The table lists electron affinity and band gap for 7 films that contain tin, calculated with RPBE in VASP. All structures had been relaxed with PBE before these calculations.

```
crystal         crystal structure             film  electron affinity (eV)  band gap (eV)
Rb2SnF6(11-20)              P-3m1            9.3 Å                   3.022           4.98
SnF2(001)                P4_12_12            6.4 Å                   2.566           2.91
Tl2SnCl6(111)               Fm-3m           11.9 Å                   4.546           2.74
Si3GeSn2(100)                Imm2  8.3 Å, H-capped                   3.618           0.81
Ge3Sn(11-20)                  R3m  8.5 Å, H-capped                   3.719           0.73
SnO2(100)                P4_2/nmc           14.4 Å                   6.107           0.39
GeSn2C(11-20)                 R3m            6.0 Å                   4.068           0.19
```

The band gap ranges from 0.19 eV for GeSn2C(11-20) to 4.98 eV for Rb2SnF6(11-20). Where the electron affinity is larger, the band gap is mostly smaller. One exception is Tl2SnCl6(111) compared with Ge3Sn(11-20): its electron affinity is larger (4.546 eV against 3.719 eV), but its band gap is larger (2.74 eV against 0.73 eV). Separating the 3 crystals that contain germanium gives a mean band gap of 0.58 eV for them and 2.76 eV for the rest.